# Density, mean nearest-neighbour distance and net spin moment per atom of crystals of space group P4/mmm

Each row gives the density, mean nearest-neighbour distance and net spin moment per atom of one of 8 crystals of space group P4/mmm, as calculated with r2SCAN in VASP 6.6.1. Whether each of these crystals can be made is not shown by such calculations. Some of them exist only on paper.

```
crystal,density (g/cm³),mean nearest-neighbour distance (Å),net moment per atom (μB)
La2NiSnO6,7.173,2.12,0.200
MnNi6Sn,9.169,2.52,0.727
Sr2NbFeO6,5.507,2.11,0.475
CoNi,9.195,2.43,1.271
Y2TiAlO6,5.359,2.02,0.078
MnCoPd6,10.721,2.73,1.027
RbCoF3,4.872,2.21,0.000
SrLaFe2O5,5.913,2.12,0.969
```

Of all entries, MnCoPd6 has the highest density, at 10.721 g/cm³, and RbCoF3 the lowest, at 4.872 g/cm³. The tendency is clear but not strict: a higher density usually means a larger net spin moment per atom. The tendency fails for La2NiSnO6 and Sr2NbFeO6. Although La2NiSnO6 has the higher density (7.173 g/cm³ against 5.507 g/cm³), its net spin moment per atom is smaller (0.200 μB against 0.475 μB). Averaged over the 4 crystals that contain oxygen, the density is 5.988 g/cm³. For the remaining crystals it is 8.489 g/cm³. The density hardly separates MnNi6Sn (9.169 g/cm³) from CoNi (9.195 g/cm³). Their net spin moment per atom does: 0.727 μB against 1.271 μB.